Films with (100) faces that contain antimony: mean nearest-neighbour distance and surface energy

The numbers below are calculated, not measured: mean nearest-neighbour distance and surface energy for 13 films with (100) faces that contain antimony, obtained with PBEsol in Quantum ESPRESSO 7.5.

| crystal | crystal structure | film | mean nearest-neighbour distance (Å) | surface energy (J/m²) |
|---|---|---|---|---|
| La2Sb(100) | I4/mmm | 9.1 Å | 3.222 | 0.9 |
| KCdSb(100) | P4/nmm | 7.2 Å | 3.056 | 0.4 |
| Sr4Sb2O(100) | I4/mmm | 7.4 Å | 2.824 | 0.8 |
| AlIn2Sb3(100) | I-4m2 | 6.8 Å | 2.749 | 0.5 |
| AlSb(100) | Cmcm | 10.9 Å | 2.738 | 0.5 |
| NbGeSb(100) | P4/nmm | 9.2 Å | 2.706 | 1.7 |
| Mn2Sb(100) | P4/nmm | 7.7 Å | 2.599 | 1.4 |
| TiGaSb(100) | Fdd2 | 5.3 Å | 2.596 | 0.9 |
| Ga2In3SbAs4(100) | Imm2 | 6.4 Å | 2.557 | 0.6 |
| Ca4SbAsO(100) | I4mm | 6.8 Å | 2.542 | 1.0 |
| Al2InSbAs2(100) | Imm2 | 6.3 Å | 2.515 | 0.7 |
| AlIn2Sb2N(100) | I-4m2 | 6.2 Å | 2.418 | 0.5 |
| Al2BSbAs2(100) | Imm2 | 7.8 Å | 2.227 | 0.8 |

The highest surface energy in the table belongs to NbGeSb(100) (1.7 J/m²). The lowest belongs to KCdSb(100) (0.4 J/m²). There is no clear trend linking mean nearest-neighbour distance and surface energy among the entries here. AlSb(100) and NbGeSb(100) have nearly the same mean nearest-neighbour distance (2.738 Å and 2.706 Å), but their surface energy differs clearly: 0.5 J/m² against 1.7 J/m².